# Table of effective electron masses for crystals that contain gallium

For 10 crystals that contain gallium, the table gives the effective electron masses as calculated with MS2 in GPAW. Structural relaxation had been carried out separately, with PBEsol. The mean atomic mass is not a result of the calculations but follows from the formula.

| crystal | structure | mean atomic mass (u) | electron mass (mₑ) |
|---|---|---|---|
| Al2GaInO6 | R3 | 33.45 | 0.304 |
| Al6GaBAs8 | P3m1 | 52.61 | 0.154 |
| Al3GaO6 | R3 | 24.67 | 0.371 |
| GaCuS2 | P6_3/mmc | 49.35 | 0.292 |
| Ga3AsP2 | Cm | 57.67 | 0.180 |
| GaB2P3 | I-4m2 | 30.71 | 0.326 |
| AlGaIn2S6 | R3 | 51.87 | 0.139 |
| Al2GaN3 | I-4m2 | 27.62 | 0.246 |
| AlGa2As3 | Cm | 65.20 | 0.082 |
| AlGaIn2O6 | R3 | 42.23 | 0.223 |

The effective electron mass ranges from 0.082 mₑ for AlGa2As3 to 0.371 mₑ for Al3GaO6. As a tendency, crystals whose mean atomic mass is higher have a smaller effective electron mass.

A counterexample is Al2GaInO6, whose mean atomic mass of 33.45 u is higher than the 27.62 u of Al2GaN3, while its effective electron mass, 0.304 mₑ, is larger than the 0.246 mₑ found for Al2GaN3. Averaged over the 3 crystals that contain arsenic, the effective electron mass is 0.139 mₑ, against 0.272 mₑ for the rest.